### Crystals that contain hafnium: calculated longitudinal speed of sound, minimum optical phonon frequency and Young's modulus

The table lists the longitudinal speed of sound, minimum optical phonon frequency and Young's modulus of 10 crystals that contain hafnium, which we calculate with PET-OMat-S in UPET.

```
crystal              longitudinal speed of sound (km/s)  min. optical phonon at Γ (cm⁻¹)  Young's modulus (GPa)
Hf2W3N5 (P-6m2)                                     5.8                            53.82                  374.8
Hf2TiVN4 (I4/mmm)                                   6.5                           −25.73                  331.8
Zr5HfO6 (P-6)                                       6.2                           148.28                  273.2
Hf3WO8 (Amm2)                                       5.4                            90.39                  256.2
HfIr2 (cubic Laves)                                 4.5                           −93.44                  249.7
HfWB (P3m1)                                         4.6                           131.23                  201.9
Mg4HfSi2SnN8 (P1)                                   7.2                           118.21                  195.0
MgHf2IN3 (P4/mmm)                                   4.7                            39.32                  152.3
HfVGe2 (R-3m)                                       4.5                           140.11                   91.3
Hf2WGeO8 (P2)                                       4.8                            63.43                   73.1
```

The minimum optical phonon frequency is highest for Zr5HfO6, at 148.28 cm⁻¹, and lowest for HfIr2, at −93.44 cm⁻¹. The minimum optical phonon frequency does not follow the Young's modulus in any clear way in this set.

The table reports each imaginary frequency with a minus sign, so any negative entry signals that the structure is unstable in this form.